Here are 11 sheets that contain aluminium with their minimum direct gap and electron affinity. Every value was computed with LDA, and the runs were done in CP2K.

```
crystal	form	minimum direct gap (eV)	electron affinity (eV)
AlBSb2	single layer	1.023	4.1
AlBAs2	single layer	1.537	3.6
AlBP2	single layer	1.722	3.8
Al2TeSe	2 layers	1.848	4.0
AlTe	single layer	1.927	3.4
AlSe	3 layers	2.223	3.7
AlP	single layer	2.577	3.2
AlS	single layer	3.029	3.6
AlBN2	single layer	4.087	1.5
MgAl2H8	2 layers	4.588	3.3
AlClO	2 layers	6.152	2.0
```

The largest minimum direct gap belongs to AlClO and the smallest minimum direct gap to AlBSb2, with 6.152 eV and 1.023 eV respectively. Crystals with a larger minimum direct gap mostly have a smaller electron affinity, though the trend is not strict. Not every crystal fits, though. Al2TeSe has a minimum direct gap of 1.848 eV against 1.537 eV for AlBAs2, but its electron affinity, at 4.0 eV, is larger than the 3.6 eV of AlBAs2.